The outward shift of the neighbours and defect formation energy of 12 point defects in crystals that contain sodium, calculated at the MACE-MPA-0 level with MACE, are listed in the table.

| crystal | crystal structure | defect | mean outward shift of neighbours (Å) | defect formation energy (eV) |
|---|---|---|---|---|
| Na2LiRh3O6 | C2/m | Rh-on-Na antisite, cell of 36 atoms | -0.09 | 4.624 |
| Na2SO4 | Cmcm | Na vacancy (4-fold site), cell of 27 atoms | 0.09 | 4.045 |
| NaLiCu2O4 | P-1 | Cu vacancy (site 1 of 2), cell of 23 atoms | 0.17 | 4.000 |
| NaInO2 | R-3m | Na vacancy, cell of 27 atoms | 0.08 | 3.094 |
| Na2SeO3 | P321 | Na vacancy (site 2 of 3), cell of 35 atoms | 0.21 | 2.628 |
| Na2PtC2 | P-3m1 | Pt vacancy, cell of 29 atoms | -0.02 | 2.159 |
| Na3Bi | Fm-3m | Bi vacancy, cell of 31 atoms | 0.02 | 1.938 |
| Na2PdC2 | P-3m1 | Pd-on-Na antisite, −2% biaxial strain in the (0001) plane, cell of 30 atoms | -0.21 | 1.602 |
| NaAg2 | cubic Laves | Ag vacancy, cell of 23 atoms | -0.01 | 0.731 |
| Na3AlGeSe | Ima2 | Na vacancy (6-fold site), cell of 23 atoms | 0.03 | 0.526 |
| Na2S | Pnma | Na vacancy (4-fold site), cell of 23 atoms | 0.10 | 0.394 |
| NaLiTa2O6 | R3 | Li-on-Na antisite, cell of 40 atoms | -0.08 | -0.254 |

The highest defect formation energy is found for the Rh-on-Na antisite in Na2LiRh3O6 (4.624 eV), the lowest for the Li-on-Na antisite in NaLiTa2O6 (-0.254 eV). No clear relation between outward shift of the neighbours and defect formation energy is apparent in this set. Averaged over the 6 crystals that contain oxygen, the defect formation energy amounts to 3.023 eV. The average over the rest of the table is 1.225 eV.